### Fermi velocity, formation energy and mean nearest-neighbour distance of crystals that contain lutetium

Here are 9 crystals that contain lutetium. Their Fermi velocity, formation energy and mean nearest-neighbour distance were calculated with PBE+D3 in CP2K 2026.2.

| crystal | mean Fermi velocity (×10⁵ m/s) | formation energy (eV/atom) | mean nearest-neighbour distance (Å) |
|---|---|---|---|
| LuS (wurtzite) | 1.980 | -1.49 | 2.57 |
| Lu2BiAs (R-3m) | 6.947 | -1.13 | 2.92 |
| LuTe (rock salt) | 8.135 | -1.14 | 3.01 |
| LuS (zinc blende) | 6.067 | -1.60 | 2.57 |
| Lu2BiSb (R-3m) | 7.358 | -0.93 | 3.05 |
| LuS (rock salt) | 9.488 | -2.02 | 2.67 |
| LuSe (rock salt) | 8.700 | -1.61 | 2.80 |
| Lu2BiP (R-3m) | 5.756 | -1.19 | 2.84 |
| LuS (NiAs type) | 4.676 | -1.94 | 2.70 |

Going down the group (Lu2BiP 2.84 Å, Lu2BiAs 2.92 Å, Lu2BiSb 3.05 Å), the mean nearest-neighbour distance rises at each step. Crystals with a higher formation energy mostly have a larger mean nearest-neighbour distance too. LuS (wurtzite) breaks the pattern relative to LuS (NiAs type), with a higher formation energy (-1.49 eV/atom vs -1.94 eV/atom) but a smaller mean nearest-neighbour distance (2.57 Å vs 2.70 Å).